Films that contain gallium: density of states near the Fermi level, surface energy and work function

The table lists density of states near the Fermi level, surface energy and work function for 12 films that contain gallium, calculated with PBE in VASP.

```
crystal           crystal structure    film  DOS within 0.2 eV of the Fermi level (states/eV per atom)  surface energy (J/m²)  work function (eV)
GaSe(10-10)               NiAs type  13.3 Å                                                        0.4                  0.288                4.82
Li4GaNi5(110)                  P4/m  13.2 Å                                                        0.6                  1.213                3.37
BaGaCu2(11-20)                 R-3m   6.5 Å                                                        0.8                  0.744                2.99
TaNbGa6(010)                   C2/m   5.7 Å                                                        0.5                  1.460                4.34
Ga5Mo2(100)                  P4/mbm  13.7 Å                                                        0.6                  1.415                4.48
LiSc2Ga2(100)                P4/mbm  13.7 Å                                                        1.0                  1.364                3.48
GaCuTe2(11-20)                 R-3m   8.1 Å                                                        0.5                  0.297                4.76
GaAlAs2(110)                 P4/mmm  10.7 Å                                                        0.5                  0.322                4.70
Al3Ga(100)                   P2_1/m  13.3 Å                                                        0.4                  0.629                4.16
Zr3Ga2(100)                  P4/mbm   7.4 Å                                                        1.5                  1.968                3.73
GaSn(100)                     I-4m2  16.6 Å                                                        0.4                  0.239                4.09
SrAl2GaSi(11-20)              P-3m1   4.2 Å                                                        0.8                  0.757                3.74
```

The density of states near the Fermi level is mostly lower where the work function is larger. Ga5Mo2(100) and GaSn(100) break the pattern. The work function of Ga5Mo2(100) is larger (4.48 eV against 4.09 eV), but its density of states near the Fermi level is higher (0.6 states/eV per atom against 0.4 states/eV per atom). Zr3Ga2(100) and SrAl2GaSi(11-20) have nearly the same work function (3.73 eV and 3.74 eV) but clearly different densities of states near the Fermi level (1.5 states/eV per atom and 0.8 states/eV per atom). The largest work function belongs to GaSe(10-10) (4.82 eV), the smallest to BaGaCu2(11-20) (2.99 eV).